The table below lists the refractive index, lattice parameter a, bulk modulus and entropy at 298 K of 6 crystals of space group I-42m that contain oxygen, all calculated with PBEsol in VASP.

| crystal | long-wavelength refractive index | a (Å) | bulk modulus (GPa) | entropy at 298 K (J/(K·mol of atoms)) |
|---|---|---|---|---|
| Cs3TaO8 | 1.7 | 7.378 | 30.21 | 31 |
| Rb3TaO8 | 1.7 | 7.063 | 32.22 | 29 |
| Rb3NbO8 | 1.7 | 7.058 | 32.29 | 29 |
| Rb3VO8 | 1.7 | 6.955 | 33.78 | 28 |
| ZrHf3O8 | 2.3 | 5.036 | 202.44 | 20 |
| Zr3HfO8 | 2.3 | 5.060 | 194.49 | 19 |

The highest entropy at 298 K in the table belongs to Cs3TaO8 (31 J/(K·mol of atoms)). The lowest belongs to Zr3HfO8 (19 J/(K·mol of atoms)). There is a general tendency for the entropy at 298 K to be lower when the bulk modulus is higher, but it is a tendency, not a strict rule. For ZrHf3O8 and Zr3HfO8, the bulk modulus is 202.44 GPa and 194.49 GPa, and the entropy at 298 K is 20 J/(K·mol of atoms) and 19 J/(K·mol of atoms). Here the crystal with the higher bulk modulus has the higher entropy at 298 K, against the tendency. Among the 3 crystals that contain rubidium, the mean entropy at 298 K is 29 J/(K·mol of atoms). The remaining crystals give 23 J/(K·mol of atoms).